I ran SevenNet-l3i5 calculations in SevenNet for 11 crystals that contain tin, and the table gives their formation energy, maximum zone-centre phonon frequency without LO shift and volume per atom. Mean atomic masses are taken from the formulas and are not calculated results.

| crystal | mean atomic mass (u) | formation energy (eV/atom) | max. phonon at Γ, no LO shift (cm⁻¹) | volume per atom (Å³) |
|---|---|---|---|---|
| IrSnO4 (Cmmm) | 62.5 | -1.1534 | 740.1 | 11.90 |
| SnC (rock salt) | 65.4 | 1.2288 | 326.8 | 13.71 |
| Hf2Sn2SeS7 (Cm) | 74.8 | -0.9414 | 308.9 | 24.45 |
| PtSn3Se2S6 (C2) | 75.1 | -0.3509 | 303.8 | 24.17 |
| Sn2Pb4Bi2O13 (Imm2) | 80.6 | -1.2167 | 668.4 | 15.77 |
| Sn5TeS4 (I4/m) | 84.9 | -0.3640 | 177.9 | 26.32 |
| Ni2CuSn3 (R-3c) | 89.5 | -0.1602 | 237.7 | 17.89 |
| NiCuSn2 (Pmma) | 89.9 | -0.1342 | 265.5 | 18.16 |
| Ni2CuPdSn4 (P2/m) | 95.3 | -0.2569 | 247.0 | 18.66 |
| HgSnPb4S6 (P-3m1) | 111.7 | -0.4239 | 246.9 | 25.84 |
| AuSn2Sb2 (Aea2) | 135.6 | -0.0218 | 115.2 | 26.52 |

The highest maximum zone-centre phonon frequency without LO shift in the table belongs to IrSnO4 (740.1 cm⁻¹), the lowest to AuSn2Sb2 (115.2 cm⁻¹). Crystals with a higher maximum zone-centre phonon frequency without LO shift mostly have a lower mean atomic mass. The tendency does not hold for Ni2CuPdSn4 and Sn5TeS4. With 247.0 cm⁻¹ against 177.9 cm⁻¹, Ni2CuPdSn4 has the higher maximum zone-centre phonon frequency without LO shift, but its mean atomic mass, 95.3 u, is higher than that of Sn5TeS4, 84.9 u.